# Minimum optical phonon frequency and density in crystals that contain niobium, calculated values

The minimum optical phonon frequency and density shown for these 9 crystals that contain niobium come from MACE-MPA-0 calculations run in MACE.

```
crystal             min. optical phonon at Γ (cm⁻¹)  density (g/cm³)
NbAlO4 (Pnc2)                                124.72              4.8
Hf5NbC4 (P-3m1)                              -31.08             11.5
TiTa2NbCo8 (R3m)                              71.99             10.6
NbWSi3Ge (Cm)                                138.00              8.3
TiNbWC3 (P3m1)                                65.40              9.4
TaNbAg2O6 (C2)                               -34.58              5.8
HfTi3Nb2N6 (P3m1)                             73.82              7.9
NbGaO4 (I-4m2)                               110.46              4.9
Ca2NbBiO6 (P4/mmm)                          -231.92              5.2
```

- The density ranges from 4.8 g/cm³ for NbAlO4 to 11.5 g/cm³ for Hf5NbC4.
- The minimum optical phonon frequency and the density vary here without a clear connection.
- A mean density of 5.2 g/cm³ holds for the 4 crystals that contain oxygen, and one of 9.5 g/cm³ for the others.

In the table of phonon frequencies, a negative value denotes an imaginary frequency. Such a mode shows that the structure is not stable in this form.